**Comparison of crystals of three elements by formation energy and maximum zone-centre phonon frequency without LO shift**

The table lists formation energy and maximum zone-centre phonon frequency without LO shift for 18 crystals of three elements, calculated with PET-MAD-S 1.6 in UPET. Mean atomic masses come from the chemical formulas, not from the calculations.

| crystal | mean atomic mass (u) | formation energy (eV/atom) | max. phonon at Γ, no LO shift (cm⁻¹) |
|---|---|---|---|
| Ti4MoC5 (R-3m) | 35 | -0.8568 | 686 |
| SiGeSn2 (P-4m2) | 85 | 0.0927 | 324 |
| BeGeAs2 (R3m) | 58 | -0.1881 | 525 |
| LiY6In (P-6m2) | 82 | -0.0929 | 294 |
| HfTi7Si8 (Pmmm) | 46 | -0.5181 | 393 |
| Pb2TeSe (R-3m) | 155 | -0.5980 | 120 |
| ZnCdSi (P-6m2) | 69 | 0.2970 | 308 |
| Sc4AsN3 (Cm) | 37 | -1.6465 | 591 |
| Lu3ScAg4 (Im-3m) | 125 | -0.3060 | 164 |
| TiTaMo4 (Cmmm) | 102 | -0.1783 | 265 |
| MgIn2S4 (spinel) | 55 | -1.0696 | 358 |
| Li2CuBr3 (P-3m1) | 53 | -1.3151 | 350 |
| MgAu4S6 (R-3m) | 91 | -0.2822 | 339 |
| Hf5SiN8 (I-4) | 74 | -1.6215 | 807 |
| HfTiN2 (P-6m2) | 64 | -1.8887 | 682 |
| Mg3CdS4 (P3m1) | 39 | -1.4635 | 394 |
| TaMo2N3 (P-3m1) | 69 | -0.7059 | 529 |
| Ag2HN (R3m) | 58 | 0.6433 | 3237 |

The maximum zone-centre phonon frequency without LO shift ranges from 120 cm⁻¹ for Pb2TeSe to 3237 cm⁻¹ for Ag2HN. A higher mean atomic mass mostly comes with a lower maximum zone-centre phonon frequency without LO shift. Exceptions exist, among them Hf5SiN8 and HfTi7Si8. The mean atomic mass of Hf5SiN8 is higher (74 u versus 46 u), while its maximum zone-centre phonon frequency without LO shift is higher (807 cm⁻¹ versus 393 cm⁻¹). Averaged over the 5 crystals that contain nitrogen, the maximum zone-centre phonon frequency without LO shift is 1169 cm⁻¹. The others average 348 cm⁻¹.